Table of Drude plasma energy and basal-plane phonon-limited resistivity at 300 K across crystals that contain molybdenum

For 19 crystals that contain molybdenum we calculated the Drude plasma energy and basal-plane phonon-limited resistivity at 300 K with r2SCAN, using the unnamed plane-wave code. The results are collected in the table below.

| crystal | structure | Drude plasma energy (eV) | basal-plane phonon-limited resistivity at 300 K (μΩ cm) |
|---|---|---|---|
| Rh5Mo | P-62m | 5.3 | 20.5 |
| TaWMoP3 | R3 | 4.9 | 21.9 |
| VMoC | P3m1 | 5.2 | 14.1 |
| TaNb2MoC2 | P3m1 | 4.1 | 23.4 |
| WMo2 | I4/mmm | 8.0 | 5.8 |
| Nb2Mo | P-3m1 | 8.2 | 9.0 |
| VMoN2 | P-6m2 | 4.3 | 11.7 |
| TaWMo | I4mm | 6.8 | 3.7 |
| V3Mo2 | R-3m | 5.5 | 14.1 |
| NbMo5 | P4/mmm | 7.6 | 5.3 |
| Ti2CuMo | P4/mmm | 4.8 | 32.6 |
| TaWMoAs3 | R3 | 4.4 | 30.2 |
| TiTaMo2 | P4mm | 6.3 | 15.9 |
| Rh2WMo | P4/mmm | 7.2 | 7.3 |
| TaW2Mo | P4/mmm | 6.8 | 4.1 |
| WMo3 | P4/mmm | 7.6 | 6.3 |
| NbMo2 | P4/mmm | 7.5 | 4.7 |
| Ti2RuMo | P4/mmm | 6.6 | 11.1 |
| TiCuMo | P4/nmm | 4.6 | 11.0 |

Of the crystals listed, Nb2Mo has the highest Drude plasma energy (8.2 eV) and TaNb2MoC2 has the lowest Drude plasma energy (4.1 eV). Sorting by basal-plane phonon-limited resistivity at 300 K and by Drude plasma energy gives broadly opposite orders, since crystals with a higher basal-plane phonon-limited resistivity at 300 K tend to have a lower Drude plasma energy. When Nb2Mo and TaWMo are compared, the tendency is reversed: Nb2Mo has the higher basal-plane phonon-limited resistivity at 300 K, 9.0 μΩ cm against 3.7 μΩ cm, yet its Drude plasma energy is higher, 8.2 eV against 6.8 eV. Group the rows into the 3 crystals that contain vanadium and the rest. The first group has a mean Drude plasma energy of 5.0 eV, the second a mean of 6.3 eV. Ti2RuMo and TiCuMo are close in basal-plane phonon-limited resistivity at 300 K, at 11.1 μΩ cm and 11.0 μΩ cm, while their Drude plasma energy differs noticeably: 6.6 eV for Ti2RuMo, 4.6 eV for TiCuMo.